Each row of the table belongs to one of 9 films with (110) faces and shows its electron affinity, band gap and ionisation energy, as GPAW 26.7.0 calculates them with RPBE. Before these calculations, the crystal structures were relaxed with PBEsol.

```
crystal        crystal structure                    film  electron affinity (eV)  band gap (eV)  ionisation energy (eV)
Li2GeO3(110)              Cmc2_1                  14.3 Å                    2.06           3.49                     5.6
ZnTe(110)            zinc blende                   8.6 Å                    2.98           2.07                     5.1
ZnCd2Te3(110)             Cmc2_1                  13.2 Å                    3.53           1.65                     5.2
GaP(110)             zinc blende                   7.7 Å                    3.93           1.32                     5.2
CdSe(110)              rock salt                   4.0 Å                    4.03           0.96                     5.0
Al2SbP(110)                    –   9 Å, P at the surface                    4.08           0.84                     4.9
AlSb(110)                      –  9 Å, Sb at the surface                    3.86           0.74                     4.6
InAlN2(110)               P4/mmm                   8.8 Å                    3.04           0.56                     3.6
Mg2Si(110)          antifluorite                  11.2 Å                    3.52           0.35                     3.9
```

- Of all entries, Li2GeO3(110) has the largest band gap, at 3.49 eV, and Mg2Si(110) the smallest band gap, at 0.35 eV.
- The band gap and the ionisation energy tend to rise together: a larger band gap usually comes with a higher ionisation energy.
- The tendency does not hold for ZnTe(110) and GaP(110). Although ZnTe(110) has a larger band gap (2.07 eV against 1.32 eV), its ionisation energy is lower than that of GaP(110) (5.1 eV against 5.2 eV).
- The mean band gap is 0.71 eV among the 3 crystals that contain aluminium, compared with 1.64 eV among the others.